In the table I have put together the net spin moment per atom, degree of spin polarisation near the Fermi level and Fermi velocity of 15 crystals that contain cobalt. I calculated every value myself in FLEUR at the LDA level. The atomic positions and cell shapes come from a relaxation that I had done before with PBE.

| crystal | structure | net moment per atom (μB) | degree of spin polarisation (%) | mean Fermi velocity (×10⁵ m/s) |
|---|---|---|---|---|
| CoCu2 | I4/mmm | 0.5 | 63.2 | 3.3 |
| BeCo | CsCl type | 0.1 | 29.0 | 3.3 |
| Co2AgIr | P3m1 | 0.9 | 8.5 | 3.2 |
| Co2Ru | CdI2 type | 0.9 | 21.2 | 3.1 |
| AlCoAg | P3m1 | 0.3 | 41.2 | 3.1 |
| CoCuPd | P3m1 | 0.6 | 65.8 | 3.0 |
| CoCu | NiAs type | 0.8 | 67.0 | 2.9 |
| FeCo2Ni | P3m1 | 1.5 | 44.4 | 2.9 |
| CoPdGe | P3m1 | 0.3 | 27.5 | 2.7 |
| Co2Rh | Immm | 1.3 | 16.6 | 2.6 |
| AlCoCu2 | P4/mmm | 0.3 | 52.7 | 2.5 |
| Fe2CoNi | P2/m | 1.9 | 61.2 | 2.4 |
| Fe2CoPd | P-6m2 | 1.8 | 63.9 | 2.3 |
| Fe2CoNi | P4/mmm | 1.9 | 76.2 | 2.2 |
| MnFe2Co | P2/m | 1.8 | 19.3 | 1.9 |

The net spin moment per atom and the Fermi velocity mostly move in opposite directions: when the net spin moment per atom is larger, the Fermi velocity is usually lower. I noticed at least one case that does not fit. With 0.9 μB, the net spin moment per atom of Co2AgIr is larger than the 0.3 μB of CoPdGe, but the Fermi velocity of Co2AgIr is higher, at 3.2 ×10⁵ m/s against 2.7 ×10⁵ m/s. Co2Ru and AlCoCu2 also do not follow the pattern. With 0.9 μB, Co2Ru has the larger net spin moment per atom of the two (AlCoCu2 has 0.3 μB), but its Fermi velocity is higher: 3.1 ×10⁵ m/s for Co2Ru and 2.5 ×10⁵ m/s for AlCoCu2. If I only take the 5 crystals that contain iron, the mean Fermi velocity is 2.3 ×10⁵ m/s. The other crystals give a mean of 3.0 ×10⁵ m/s.